Calculations with PBE in Quantum ESPRESSO 7.5 gave the surface energy, band gap, ionisation energy and electron affinity listed here. The table holds 8 films that contain arsenic.

```
crystal            crystal structure    film  surface energy (J/m²)  band gap (eV)  ionisation energy (eV)  electron affinity (eV)
Na2PdAs2(100)                   Cmcm   6.0 Å                  0.170            0.3                    2.50                    2.17
Ga5Sb4As(100)                   Imm2   4.3 Å                  0.362            1.0                    4.90                    3.89
In5Sb3As2(100)                 I-4m2   6.9 Å                  0.404            0.3                    4.61                    4.33
AlGa3InAs5(010)                   Cm   4.1 Å                  0.439            1.6                    5.28                    3.65
Ga2SbAsP2(100)                  Imm2   5.9 Å                  0.580            0.3                    5.11                    4.80
Al2Ga2AsP3(11-20)                R3m   3.9 Å                  0.590            2.0                    5.72                    3.72
Al6Sb2AsP3(100)                   C2  18.4 Å                  0.611            0.8                    5.18                    4.40
CaZn2As2(10-11)                P-3m1   9.7 Å                  0.685            0.8                    4.67                    3.89
```

Sort the crystals by band gap. The ionisation energy then mostly rises along the list. So a larger band gap tends to go with a higher ionisation energy. The tendency does not hold for CaZn2As2(10-11) and Ga2SbAsP2(100). The band gap is 0.8 eV for CaZn2As2(10-11) and 0.3 eV for Ga2SbAsP2(100). The ionisation energy is 4.67 eV for CaZn2As2(10-11) and 5.11 eV for Ga2SbAsP2(100), so lower for CaZn2As2(10-11). The mean band gap is 1.5 eV for the 3 crystals that contain aluminium, and 0.5 eV for the others.